## Defect formation energy and maximum shift of a host atom of oxygen vacancies

The defect formation energy and maximum shift of a host atom shown for these 16 oxygen vacancies are calculated values, obtained with MACE-MPA-0 in MACE.

| crystal | crystal structure | defect | defect formation energy (eV) | max. shift of a host atom (Å) |
|---|---|---|---|---|
| SiGeSn2O8 | Immm | O vacancy (next to 1 Ge, 1 Si and 1 Sn), cell of 23 atoms | 3.827 | 0.815 |
| TiSnPb2O6 | I4mm | O vacancy (site 2 of 3), cell of 29 atoms | 3.156 | 0.713 |
| TaInO4 | P2/c | O vacancy (next to 1 Ta), cell of 23 atoms | 5.132 | 0.690 |
| BeSO4 | I-4 | O vacancy, cell of 29 atoms | 3.246 | 0.605 |
| Hf2GeSnO8 | Immm | O vacancy (next to 2 Hf and 1 Sn), cell of 35 atoms | 4.777 | 0.566 |
| ZnAl4CdO8 | Cm | O vacancy (site 2 of 8), cell of 27 atoms | 5.551 | 0.511 |
| ZnBeO2 | P3m1 | O vacancy (next to 3 Be and 1 Zn), cell of 35 atoms | 5.660 | 0.398 |
| InCu7O4 | P2/m | O vacancy (3-fold site), cell of 23 atoms | 2.181 | 0.371 |
| TiSi2GeO8 | Immm | O vacancy (next to 2 Si and 1 Ti), cell of 35 atoms | 4.822 | 0.351 |
| MgZn4CdO6 | P3m1 | O vacancy (site 3 of 6), cell of 35 atoms | 4.323 | 0.339 |
| Zn3CdO4 | P3m1 | O vacancy (site 2 of 4), cell of 31 atoms | 4.342 | 0.315 |
| SrTiO3 | P4mm | O vacancy (4-fold site), cell of 39 atoms | 4.689 | 0.185 |
| Ta3NbO10 | Pm | O vacancy (site 3 of 10), cell of 27 atoms | 5.416 | 0.179 |
| ZrO2 | Pca2_1 | O vacancy (3-fold site), cell of 23 atoms | 0.655 | 0.116 |
| Nb2CO | R-3m | O vacancy, cell of 27 atoms | 4.136 | 0.093 |
| CdO | rock salt | O vacancy, cell of 31 atoms | 0.891 | 0.030 |

At the top stands the O vacancy in ZnBeO2, whose defect formation energy of 5.660 eV is the highest in the table. At the other end lies the O vacancy in ZrO2, at 0.655 eV. There is no obvious trend linking maximum shift of a host atom to defect formation energy among these crystals. The 4 crystals that contain zinc have a mean defect formation energy of 4.969 eV, against 3.577 eV for the rest. These are neutral defects. Their energies are calculated for atoms exchanged with the pure elements.